The table below listed the maximum shift of a host atom, outward shift of the neighbours and maximum gap near the Fermi level of 6 point defects in crystals that contain nitrogen, all calculated with PBE in Quantum ESPRESSO.

| crystal | crystal structure | defect | max. shift of a host atom (Å) | mean outward shift of neighbours (Å) | max. gap near the Fermi level (eV) |
|---|---|---|---|---|---|
| ScGaN2 | Pmmn | N-on-Ga antisite, cell of 32 atoms | 0.4 | 0.04 | 0.54 |
| Al6P5N | P31m | N-on-P antisite (site 1 of 2), cell of 36 atoms | 0.3 | -0.33 | 1.52 |
| InAlN2 | R3m | N vacancy (next to 3 Al and 1 In), cell of 27 atoms | 0.3 | 0.11 | 1.60 |
| ScInN2 | R-3m | Sc-on-In antisite, cell of 28 atoms | 0.1 | -0.05 | 1.75 |
| AlN | zinc blende | Al vacancy, cell of 53 atoms | 0.2 | 0.22 | 2.07 |
| GaAlN2 | P3m1 | Al-on-Ga antisite, cell of 36 atoms | 0.1 | -0.05 | 2.80 |

As a rule, though not without exceptions, the crystals with the larger maximum gap near the Fermi level were those with the smaller maximum shift of a host atom. One exception was the Al vacancy in AlN. Its maximum gap near the Fermi level of 2.07 eV was larger than the 1.75 eV of the Sc-on-In antisite in ScInN2, but its maximum shift of a host atom of 0.2 Å was larger than the 0.1 Å of the Sc-on-In antisite in ScInN2. Of all entries, the Al-on-Ga antisite in GaAlN2 had the largest maximum gap near the Fermi level (2.80 eV) and the N-on-Ga antisite in ScGaN2 the smallest maximum gap near the Fermi level (0.54 eV).